**Computed density of states near the Fermi level and volume per atom for a set of crystals that contain titanium**

The density of states near the Fermi level and volume per atom given below for 12 crystals that contain titanium were obtained from r2SCAN calculations performed with the unnamed code.

| crystal | structure | DOS within 0.2 eV of the Fermi level (states/eV per atom) | volume per atom (Å³) |
|---|---|---|---|
| CaTiTeO2 | P3m1 | 0.145 | 16.5 |
| Ti2MoSi4Ge2 | C222 | 0.283 | 14.3 |
| TiTa3C4 | I4/mmm | 0.293 | 10.9 |
| Ti2CrN3 | Immm | 0.345 | 9.3 |
| TiTa2NbN4 | I-4m2 | 0.442 | 10.4 |
| TiNb2WC4 | P3m1 | 0.532 | 12.7 |
| HfTiNbO6 | Imm2 | 0.533 | 10.1 |
| TiRuWC | P6_3mc | 0.621 | 12.7 |
| Ti3PO2 | P-3m1 | 0.709 | 11.5 |
| TiAg | P-3m1 | 0.783 | 17.3 |
| TiNbCu | P4/nmm | 0.874 | 15.4 |
| TiNi | P4/mmm | 1.295 | 13.2 |

The values of volume per atom span the interval between 9.3 Å³, for Ti2CrN3, and 17.3 Å³, for TiAg. We find no consistent trend linking the volume per atom to the density of states near the Fermi level among the entries listed.